**Maximum zone-centre phonon frequency without LO shift, density and minimum optical phonon frequency of crystals of space group I4/mmm that contain cadmium**

Here we look at 10 crystals of space group I4/mmm that contain cadmium. For each one, the table gives the maximum zone-centre phonon frequency without LO shift, density and minimum optical phonon frequency, calculated with MACE-MPA-0 using MACE.

```
crystal     max. phonon at Γ, no LO shift (cm⁻¹)  density (g/cm³)  min. optical phonon at Γ (cm⁻¹)
Li2Nb2CdO7                                745.93            4.761                             -117
MgCd2N2                                   623.53            6.037                               63
CdFe4P4S                                  599.94            4.549                             -221
Mn4CdP4S                                  368.72            4.541                             -100
Ti4CdP4S                                  337.72            3.961                               59
LiCd2P2                                   294.35            4.704                             -146
Ti2Cd                                     264.91            6.290                              106
SrCdFeBi                                  179.55            7.113                              -53
Zr2Cd                                     170.14            7.243                               96
Hf2Cd                                     130.95           11.741                               81
```

Of all the crystals in the table, Hf2Cd has the highest density, at 11.741 g/cm³, and Ti4CdP4S has the lowest density, at 3.961 g/cm³. As a rule, crystals with a higher density have a lower maximum zone-centre phonon frequency without LO shift, though the rule does not hold in every case. We can see an exception when we compare Li2Nb2CdO7 with Ti4CdP4S. Li2Nb2CdO7 has the higher density (4.761 g/cm³ against 3.961 g/cm³), and yet its maximum zone-centre phonon frequency without LO shift of 745.93 cm⁻¹ is higher than the 337.72 cm⁻¹ of Ti4CdP4S. When you read the table, look out for negative numbers. They stand for imaginary frequencies, and an imaginary frequency means the structure is not stable as it is.